## Table of crystals of space group R-3m with density and volume per atom

Below are 10 crystals of space group R-3m. Their density and volume per atom were calculated with PBEsol. The program was the unnamed code. The mean atomic mass comes from the formula alone. No calculation was needed for it.

```
crystal     density (g/cm³)  mean atomic mass (u)  volume per atom (Å³)
NbCrN2                 7.61                    43                  9.43
AlGaFe3                6.79                    53                 12.92
ZrHfSe4                7.69                    98                 21.08
Li4NbZn3O8             4.92                    28                  9.39
Ge2Sn3                 5.53                   100                 30.12
Hf3Sb2                11.12                   156                 23.26
BaNi4O8                4.84                    38                 13.19
Hf2C                  12.82                   123                 15.93
La2Mg17                2.48                    36                 24.32
CoPd6Pt               12.90                   112                 14.36
```

Crystals with a higher mean atomic mass mostly have a higher density as well. The tendency does not hold for Ge2Sn3 and NbCrN2. The mean atomic mass of Ge2Sn3 is 100 u, that of NbCrN2 is 43 u. The density of Ge2Sn3 is 5.53 g/cm³, that of NbCrN2 is 7.61 g/cm³, so it is lower for Ge2Sn3.

Why is Ge2Sn3 less dense than NbCrN2, although its atoms are heavier? Density equals mean atomic mass divided by volume per atom. The volume per atom of Ge2Sn3 is 30.12 Å³, against 9.43 Å³ for NbCrN2. That difference accounts for the lower density. Hf3Sb2 and CoPd6Pt are another exception. Hf3Sb2 has the higher mean atomic mass, with 156 u against 112 u. Yet its density of 11.12 g/cm³ is lower than that of CoPd6Pt, which is 12.90 g/cm³. The lower density of Hf3Sb2 comes from the room its atoms take up. Each atom has 23.26 Å³, against 14.36 Å³ in CoPd6Pt. This outweighs the larger mean atomic mass of Hf3Sb2. Take the 3 crystals that contain hafnium. Their densities average 10.54 g/cm³. The remaining crystals average 6.44 g/cm³. CoPd6Pt has the highest density, with 12.90 g/cm³. La2Mg17 has the lowest, with 2.48 g/cm³.